# Calculated minimum direct gap and mean nearest-neighbour distance for single layers

Table of minimum direct gap and mean nearest-neighbour distance, calculated with SCAN in VASP 6.6.1, covering 8 single layers.

```json
[
  {"crystal": "GaTlSeS", "minimum direct gap (eV)": 1.65, "mean nearest-neighbour distance (Å)": 2.53},
  {"crystal": "Sb2Te2Se", "minimum direct gap (eV)": 0.96, "mean nearest-neighbour distance (Å)": 2.96},
  {"crystal": "CdO", "minimum direct gap (eV)": 2.15, "mean nearest-neighbour distance (Å)": 2.27},
  {"crystal": "GeSb2Te4", "minimum direct gap (eV)": 0.81, "mean nearest-neighbour distance (Å)": 2.99},
  {"crystal": "CaO", "minimum direct gap (eV)": 2.90, "mean nearest-neighbour distance (Å)": 2.34},
  {"crystal": "HfBrN", "minimum direct gap (eV)": 2.69, "mean nearest-neighbour distance (Å)": 2.36},
  {"crystal": "GaN", "minimum direct gap (eV)": 2.81, "mean nearest-neighbour distance (Å)": 1.84},
  {"crystal": "SnO2", "minimum direct gap (eV)": 3.93, "mean nearest-neighbour distance (Å)": 2.09}
]
```

Of all entries, GeSb2Te4 shows the largest mean nearest-neighbour distance (2.99 Å) and GaN the smallest (1.84 Å). In crystals whose minimum direct gap is larger, the mean nearest-neighbour distance is mostly smaller. Against the trend, CaO has a mean nearest-neighbour distance of 2.34 Å, larger than the 2.27 Å of CdO, even though its minimum direct gap of 2.90 eV is larger than the 2.15 eV of CdO.